The table lists band gap, electron affinity and ionisation energy for 11 films that contain gallium, all calculated with SCAN in VASP. The structures used here came from an earlier relaxation with PBEsol.

```
crystal,crystal structure,film,band gap (eV),electron affinity (eV),ionisation energy (eV)
ScAlGaN3(110),I4mm,8.6 Å,1.9,2.367,4.3
GaSb(110),zinc blende,8.6 Å,0.6,4.070,4.6
Ga2CuAgO4(11-20),P-6m2,7.5 Å,0.6,4.175,4.8
GaCuTe2(110),–,"8 Å, Te at the surface",0.9,3.908,4.8
AlGaInSb3(11-20),P3m1,4.4 Å,1.3,3.810,5.1
GaInAs2(11-20),R3m,4.2 Å,1.8,3.574,5.3
GaIn4AsP4(010),Cm,6.2 Å,0.8,4.629,5.4
Ga3AsP2(100),I-4m2,3.9 Å,1.9,3.549,5.5
Al2Ga2InP5(100),Imm2,3.9 Å,2.0,3.678,5.7
Al2GaInP4(11-20),P3m1,9.8 Å,1.8,3.895,5.7
La3Ga3Se2O7(100),–,"8 Å, Se at the surface",1.5,4.690,6.2
```

A tendency showed between electron affinity and band gap: as one rose, the other mostly fell. The comparison of La3Ga3Se2O7(100) with GaSb(110) ran the other way. With 4.690 eV against 4.070 eV, La3Ga3Se2O7(100) had the larger electron affinity, yet its band gap of 1.5 eV was larger than the 0.6 eV of GaSb(110).